### Ionisation energy, band gap and electron affinity for films with (10-10) faces, as calculated

For 10 films with (10-10) faces, the table gives the ionisation energy, band gap and electron affinity. These are calculated values, obtained with HSE06@PBE in GPAW. The crystal structures used here had been relaxed beforehand with r2SCAN.

```
crystal           crystal structure             film  ionisation energy (eV)  band gap (eV)  electron affinity (eV)
MgO(10-10)                 wurtzite            5.7 Å                     6.9            4.5                     2.3
LaYO3(10-10)                    R32            5.2 Å                     5.2            3.7                     1.5
Mg2SnS3(10-10)                P-3m1            9.8 Å                     4.6            1.6                     3.0
MgS(10-10)                 wurtzite            3.5 Å                     7.1            4.7                     2.5
MgTe(10-10)                  P6_422            6.5 Å                     5.8            2.7                     3.1
ZnS(10-10)                 wurtzite            9.8 Å                     6.8            3.5                     3.3
SiC(10-10)                 wurtzite  8.0 Å, H-capped                     5.6            4.0                     1.6
AlGaInAs3(10-10)             P6_3mc           10.6 Å                     5.2            1.5                     3.7
AlAs(10-10)                wurtzite            3.5 Å                     6.1            3.3                     2.8
SiO2(10-10)                     R32            4.6 Å                     8.4            5.7                     2.8
```

There is a tendency for the band gap and the ionisation energy to rise together: crystals with a larger band gap usually have a higher ionisation energy. LaYO3(10-10) and MgTe(10-10) go against the tendency. Although the band gap of LaYO3(10-10) is larger (3.7 eV versus 2.7 eV), its ionisation energy is lower than that of MgTe(10-10) (5.2 eV versus 5.8 eV). Of the crystals in the table, 3 contain oxygen. Their mean band gap is 4.6 eV, while that of the others is 3.0 eV.